For 13 crystals of space group Cmmm we calculated the densities of states near the Fermi level with r2SCAN, using GPAW 26.7.0, and collected the results in the table below. The crystal structures were relaxed beforehand with a different method, PBEsol. The mean atomic mass is included for reference. It follows from the formula and involves no calculation of the crystal.

| crystal | mean atomic mass (u) | DOS within 0.2 eV of the Fermi level (states/eV per atom) |
|---|---|---|
| TaPF | 77.0 | 0.37 |
| Al3Ga | 37.7 | 0.36 |
| HfWO4 | 71.1 | 0.68 |
| Al3Sn | 49.9 | 0.43 |
| TaAlS4 | 56.0 | 0.14 |
| RuWO4 | 58.2 | 0.39 |
| CaMgHfGe2 | 77.6 | 0.22 |
| NbPF | 47.6 | 0.40 |
| TiAl2 | 33.9 | 0.39 |
| Al4Co2PtRu | 65.2 | 0.34 |
| WMo | 139.9 | 0.48 |
| TiTaSe4 | 90.8 | 0.50 |
| TiSi | 38.0 | 0.51 |

In this table the density of states near the Fermi level and the mean atomic mass show no clear relation.